Density of states near the Fermi level and defect formation energy for a set of hafnium vacancies

All entries are calculated values: the density of states near the Fermi level and defect formation energy of 15 hafnium vacancies, computed with PBE using GPAW.

| crystal | crystal structure | defect | DOS within 0.4 eV of the Fermi level (states/eV per atom) | defect formation energy (eV) |
|---|---|---|---|---|
| HfB2 | P6/mmm | Hf vacancy, cell of 23 atoms | 0.166 | 2.3 |
| HfTiC2 | R-3m | Hf vacancy, cell of 27 atoms | 0.290 | 8.7 |
| Hf2TaC3 | I4/mmm | Hf vacancy, cell of 29 atoms | 0.247 | 7.3 |
| HfTa2C3 | P-3m1 | Hf vacancy, cell of 23 atoms | 0.260 | 6.0 |
| Hf3TiC3N | R3m | Hf vacancy (site 1 of 3), cell of 31 atoms | 0.242 | 8.5 |
| ZrHfW4 | F-43m | Hf vacancy, cell of 23 atoms | 0.754 | 6.3 |
| ZrHf3CN3 | I4mm | Hf vacancy (next to 2 C and 4 N), cell of 31 atoms | 0.221 | 3.9 |
| SrHfRu2Si2 | P4mm | Hf vacancy, cell of 23 atoms | 0.602 | 1.4 |
| Hf2TiC3 | P-3m1 | Hf vacancy, cell of 23 atoms | 0.298 | 9.0 |
| HfTiN2 | Cmmm | Hf vacancy (site 2 of 2), cell of 23 atoms | 0.317 | 2.7 |
| ZrHfN2 | P-6m2 | Hf vacancy, cell of 35 atoms | 0.272 | 3.7 |
| ZrHf3C4 | R-3m | Hf vacancy (site 1 of 2), cell of 31 atoms | 0.300 | 9.5 |
| Zr3Hf3CN5 | Cm | Hf vacancy (site 1 of 3), cell of 35 atoms | 0.285 | 4.7 |
| ZrHfGe2S2 | P4mm | Hf vacancy, cell of 23 atoms | 0.219 | 3.0 |
| HfNbC2 | Pmmn | Hf vacancy, cell of 31 atoms | 0.269 | 6.6 |

A comparison of the defect formation energy and density of states near the Fermi level columns reveals no consistent trend.

The defects are neutral, and their energies refer to atoms exchanged with the pure elements.